The table below gives the density and mean nearest-neighbour distance of 17 crystals of space group Pmn2_1 that contain germanium, all calculated with PET-MAD-S 1.6 in UPET 0.3.1.

```
crystal	density (g/cm³)	mean nearest-neighbour distance (Å)
NiPtGe2	11.041	2.434
PdPtSiGe	10.720	2.472
SiGe3	4.615	2.405
GeSn2C	6.218	2.304
HfPtGe2	11.955	2.625
TiPtGe2	9.641	2.566
NiPdGe2	8.700	2.414
Ni4SiGe	8.377	2.335
NiPdSiGe	7.827	2.368
Pt2SiGe	12.901	2.464
PdPtGe2	11.392	2.492
IrRuGe2	12.207	2.485
Ni2SiGe	7.186	2.296
Zr2SiGe	6.442	2.634
Sr2Ca2SiGe	3.249	3.116
ZrPtGe2	9.959	2.577
PtIrGe2	13.774	2.482
```

Of all the crystals here, PtIrGe2 has the highest density (13.774 g/cm³) and Sr2Ca2SiGe the lowest (3.249 g/cm³). There is no obvious link between the mean nearest-neighbour distance and the density here. The 8 crystals that contain platinum have a mean density of 11.423 g/cm³, compared with 7.202 g/cm³ for the rest. Compare HfPtGe2 and Zr2SiGe: nearly equal in mean nearest-neighbour distance (2.625 Å, 2.634 Å), yet clearly apart in density (11.955 g/cm³, 6.442 g/cm³). Replacing one element by the next one down its group raises the density at each step: TiPtGe2 9.641 g/cm³, ZrPtGe2 9.959 g/cm³, HfPtGe2 11.955 g/cm³.